### Elastic constant C33, volume per atom and elastic constant C11 across crystals of space group P4/mmm

We calculate the elastic constant C33, volume per atom and elastic constant C11 of 17 crystals of space group P4/mmm with PBE in CP2K and collect the values in the table below. The mean atomic mass does not come from the calculations. It follows from the formula.

| crystal | C33 (GPa) | mean atomic mass (u) | volume per atom (Å³) | C11 (GPa) |
|---|---|---|---|---|
| ScBN2 | 333.7 | 20.95 | 9.377 | 434.48 |
| ScAlN2 | 371.3 | 24.99 | 10.179 | 465.92 |
| ZrTaC2 | 626.1 | 74.05 | 11.920 | 531.17 |
| ScInN2 | 275.0 | 46.95 | 12.401 | 354.14 |
| TaCo2Ir | 413.5 | 122.76 | 13.066 | 428.74 |
| TiNbPC | 433.7 | 45.94 | 13.377 | 373.06 |
| Ba2HfNbO6 | 296.5 | 64.21 | 14.513 | 310.80 |
| GaCd2Ni3 | 142.6 | 78.44 | 14.534 | 145.04 |
| TaAl6W | 170.4 | 65.84 | 15.620 | 145.31 |
| Hf2SiC | 349.3 | 99.27 | 15.847 | 288.75 |
| TaAl | 218.1 | 103.97 | 16.742 | 341.77 |
| ZrZn2Al | 165.3 | 62.24 | 16.893 | 174.83 |
| ZrZn2In | 139.5 | 84.20 | 18.642 | 157.56 |
| Li2AlPb | 57.2 | 62.02 | 19.674 | 63.25 |
| LaPd2Sn | 99.5 | 117.61 | 22.283 | 126.30 |
| CdSnSeS | 121.0 | 85.54 | 24.649 | 87.06 |
| Y6SnPb | 72.3 | 107.42 | 28.990 | 72.37 |

The elastic constant C11 peaks at 531.17 GPa for ZrTaC2 and bottoms out at 63.25 GPa for Li2AlPb. The table shows a tendency for the elastic constant C33 to increase with the elastic constant C11. ScInN2 and Hf2SiC go against this tendency: ScInN2 has the higher elastic constant C11 (354.14 GPa against 288.75 GPa), yet its elastic constant C33 is lower (275.0 GPa against 349.3 GPa). ScBN2 and TiNbPC form one more exception. ScBN2 has the higher elastic constant C11, 434.48 GPa against 373.06 GPa, but the elastic constant C33 of ScBN2, at 333.7 GPa, is lower than the 433.7 GPa we find for TiNbPC. PBE usually gives volumes slightly larger than measured, and so densities slightly too low. Such calculations leave open whether all these crystals can be made, and several of them exist only as calculated structures.